Collected here are 13 crystals of space group P31m together with their band gap, elastic constant C44, elastic constant C33 and elastic constant C12, as calculated in the unnamed code with PBEsol.

<table>
<tr><th>crystal</th><th>band gap (eV)</th><th>C44 (GPa)</th><th>C33 (GPa)</th><th>C12 (GPa)</th></tr>
<tr><td>GaIn5As6</td><td>0.00</td><td>23</td><td>113.74</td><td>42</td></tr>
<tr><td>In6AsN5</td><td>0.00</td><td>39</td><td>199.77</td><td>88</td></tr>
<tr><td>AlGa2In3As6</td><td>0.00</td><td>26</td><td>127.50</td><td>43</td></tr>
<tr><td>NbV5C3</td><td>0.00</td><td>42</td><td>437.97</td><td>140</td></tr>
<tr><td>GaIn5N6</td><td>0.00</td><td>53</td><td>242.21</td><td>110</td></tr>
<tr><td>ScIn5N6</td><td>0.68</td><td>47</td><td>205.92</td><td>112</td></tr>
<tr><td>Cd5HgSeS5</td><td>0.69</td><td>14</td><td>92.99</td><td>51</td></tr>
<tr><td>GaIn5P6</td><td>0.72</td><td>28</td><td>138.24</td><td>50</td></tr>
<tr><td>Ga6AsN5</td><td>0.98</td><td>73</td><td>319.95</td><td>103</td></tr>
<tr><td>Sc3Al3In5BN12</td><td>1.00</td><td>49</td><td>258.27</td><td>117</td></tr>
<tr><td>ZnCd5SeS5</td><td>1.03</td><td>16</td><td>101.23</td><td>51</td></tr>
<tr><td>AlGa3In2N6</td><td>1.23</td><td>74</td><td>323.06</td><td>117</td></tr>
<tr><td>Mg3Zn2CdSe6</td><td>1.49</td><td>15</td><td>87.39</td><td>44</td></tr>
</table>

Sorting the crystals by elastic constant C33 leaves their band gap without any recognisable pattern. The series GaIn5N6 0.00 eV, GaIn5P6 0.72 eV, GaIn5As6 0.00 eV changes only one element, each time for the next one down the group, but the band gap goes up at some steps and down at others.

Compared with measurement, PBEsol usually underestimates band gaps.